This table collects calculated mean nearest-neighbour distance and density of states near the Fermi level for 8 films with (110) faces, obtained with PBE in VASP 6.6.1.

| crystal | crystal structure | film | mean nearest-neighbour distance (Å) | DOS within 0.2 eV of the Fermi level (states/eV per atom) |
|---|---|---|---|---|
| FeCoB(110) | Fmmm | 5.4 Å | 2.04 | 0.864 |
| BaMg2N2(110) | – | 11 Å, Ba at the surface | 2.18 | 0.094 |
| ZrN(110) | rock salt | 11.4 Å | 2.22 | 0.425 |
| TaB(110) | – | 11 Å, Ta at the surface | 2.26 | 0.538 |
| CoCu2(110) | fluorite | 9.8 Å | 2.37 | 1.185 |
| AlCo(110) | CsCl type | 22.2 Å | 2.45 | 0.490 |
| ZnAl3FeNi3(110) | P4mm | 4.1 Å | 2.47 | 0.624 |
| Al2Pt(110) | antifluorite | 4.2 Å | 2.49 | 0.789 |

The mean nearest-neighbour distance ranges from 2.04 Å for FeCoB(110) to 2.49 Å for Al2Pt(110). Across the table, knowing the density of states near the Fermi level of a crystal says little about its mean nearest-neighbour distance.